Computed Poisson's ratio and elastic constant C12 in crystals of space group P-3m1 that contain sulfur

Calculations with MACE-MPA-0 in MACE 0.3.16 give the Poisson's ratio and elastic constant C12 of the 9 crystals of space group P-3m1 that contain sulfur listed here.

```
crystal,Poisson's ratio,C12 (GPa)
K2BaS2,0.2835,16.0
Pb3SeS2,0.2858,27.6
Pb6SeS5,0.2859,28.3
Sn3SeS2,0.3323,35.0
Ge3SeS2,0.2911,38.4
GeSn2S3,0.3297,39.2
Cd2PbS3,0.3237,47.6
HgPt2S3,0.4165,54.3
Al2GaInS6,0.3374,85.8
```

On the whole, the elastic constant C12 and the Poisson's ratio rise together: where the elastic constant C12 is higher, the Poisson's ratio is mostly higher too. One counterexample is Cd2PbS3, whose elastic constant C12 of 47.6 GPa is higher than that of Sn3SeS2 (35.0 GPa), although its Poisson's ratio, 0.3237, is lower than the 0.3323 of Sn3SeS2. A steady fall in elastic constant C12 is seen in Ge3SeS2 38.4 GPa, Sn3SeS2 35.0 GPa, Pb3SeS2 27.6 GPa, where one element moves down its group and the rest stays unchanged. Among these crystals, the elastic constant C12 is highest for Al2GaInS6 and lowest for K2BaS2, at 85.8 GPa and 16.0 GPa respectively.